The table lists the calculated change in volume per atom and distance to the site's neighbours of 17 calcium-doped crystals. All values were obtained with SevenNet-0 in SevenNet 0.13.0.

| crystal | crystal structure | defect | change in volume (%) | mean distance to neighbours (Å) |
|---|---|---|---|---|
| BaTiO3 | R3m | Ca-doped, cell of 45 atoms | -1.305 | 2.8453 |
| SrCd2As2 | P-3m1 | Ca-doped, cell of 30 atoms | -1.113 | 3.1505 |
| Sr2TiFeO6 | Fm-3m | Ca-doped, cell of 40 atoms | -0.839 | 2.7544 |
| Sr2TiSnO6 | I4/m | Ca-doped, cell of 40 atoms | -0.689 | 2.8192 |
| La2PN | R-3m | Ca-doped, cell of 28 atoms | -0.628 | 2.8708 |
| LaAlO3 | R-3c | Ca-doped, cell of 40 atoms | -0.429 | 2.7186 |
| YGaN2 | P-4m2 | Ca-doped, cell of 32 atoms | 0.115 | 2.3206 |
| YRu2Si2 | I4/mmm | Ca-doped, cell of 25 atoms | 0.286 | 3.2496 |
| HgTe | zinc blende | Ca-doped, cell of 32 atoms | 1.188 | 3.0620 |
| LaLuO3 | P3m1 | Ca-doped, cell of 30 atoms | 1.353 | 2.3285 |
| GaSb | zinc blende | Ca-doped, cell of 32 atoms | 2.389 | 3.0483 |
| Sc2ZnO4 | R3m | Ca-doped, cell of 28 atoms | 2.469 | 2.3746 |
| Mg8SiGe3 | Pm-3m | Ca-doped, cell of 24 atoms | 2.835 | 2.8824 |
| YTaO4 | P2/c | Ca-doped, cell of 24 atoms | 3.663 | 2.5274 |
| MgCdC2O6 | R-3 | Ca-doped, cell of 40 atoms | 4.030 | 2.3142 |
| Li2BrCl | P4/mmm | Ca-doped, cell of 32 atoms | 4.715 | 2.7691 |
| Li3Bi | Fm-3m | Ca-doped, cell of 32 atoms | 5.152 | 3.2024 |

No clear relation between the change in volume per atom and the distance to the site's neighbours is apparent in this table. With 5.152 %, Ca-doped Li3Bi has the largest change in volume per atom of all crystals in the table, whereas the change in volume per atom of Ca-doped BaTiO3 is smallest, at -1.305 %. The 3 crystals that contain titanium have a mean change in volume per atom of -0.944 %, whereas the mean for the remaining crystals is 1.859 %.